Each row is one of 11 crystals of three elements. The columns give the mean nearest-neighbour distance and formation energy. These were calculated in UPET 0.3.1 with PET-OMat-S+D3(BJ).

```
crystal,mean nearest-neighbour distance (Å),formation energy (eV/atom)
Al5InSb6 (C222),2.678,-0.0483
Sb2Te2Se (R3m),2.953,-0.1625
PbBi6Te10 (R-3m),3.112,-0.2424
K2NiAs2 (Cmcm),2.726,-0.3800
GaIn3Se4 (P3m1),2.619,-0.4897
MgSnN2 (R-3m),2.227,-0.4937
CsPt2Te3 (R-3m),2.779,-0.5384
Lu2In3N5 (Immm),2.334,-0.7731
Na4SeS5 (Cm),2.462,-0.8019
AlInS3 (Cm),2.401,-0.8657
TaNb2N3 (Cm),2.215,-1.2360
```

The mean nearest-neighbour distance ranges from 2.215 Å for TaNb2N3 to 3.112 Å for PbBi6Te10. The mean nearest-neighbour distance and the formation energy tend to rise together. A larger mean nearest-neighbour distance mostly goes with a higher formation energy. Compare Na4SeS5 and MgSnN2. Na4SeS5 has a larger mean nearest-neighbour distance, 2.462 Å against 2.227 Å. Yet its formation energy is lower, -0.8019 eV/atom against -0.4937 eV/atom. PbBi6Te10 and Al5InSb6 are another exception. PbBi6Te10 has the larger mean nearest-neighbour distance (3.112 Å against 2.678 Å), but its formation energy is lower: -0.2424 eV/atom against -0.0483 eV/atom. MgSnN2 and TaNb2N3 are close in mean nearest-neighbour distance (2.227 Å and 2.215 Å). They are far apart in formation energy (-0.4937 eV/atom and -1.2360 eV/atom).